## Calculated mean nearest-neighbour distance and density for crystals of three elements

We calculated the mean nearest-neighbour distance and density of 9 crystals of three elements with PBEsol, using VASP. The results are collected in the table. The mean atomic mass in the table was taken from the formula, not calculated.

```
crystal    structure  mean nearest-neighbour distance (Å)  mean atomic mass (u)  density (g/cm³)
Sc3Al2N5        R-3m                               2.1376                  25.9            4.279
TaAlO4        Cmc2_1                               1.8406                  45.3            6.342
Ni8Si7Ge          R3                               2.3533                  46.2            6.754
Y3AlN          Pm-3m                               2.5577                  61.5            4.846
HfSnO3          Pnma                               2.1176                  69.0            8.324
Al3Cu3Ir2      P-6m2                               2.4406                  82.0            9.496
TlBiCl4         Cmmm                               2.7600                  92.5            4.472
InNiPd        P4/nmm                               2.6500                  93.3            9.909
MgGa6Ir6      P6/mmm                               2.5485                 122.8           13.041
```

In most cases, the crystals with the higher density also showed the higher mean atomic mass. The trend did not hold for Ni8Si7Ge and TlBiCl4: Ni8Si7Ge had the higher density (6.754 g/cm³, against 4.472 g/cm³ for TlBiCl4), but its mean atomic mass, 46.2 u, was lower than that of TlBiCl4, 92.5 u. For TlBiCl4 the mean atomic mass was higher than for Ni8Si7Ge, yet the density was lower. This followed from the volume per atom, which was 34.4 Å³ for TlBiCl4 and 11.4 Å³ for Ni8Si7Ge. The density was highest for MgGa6Ir6 (13.041 g/cm³) and lowest for Sc3Al2N5 (4.279 g/cm³).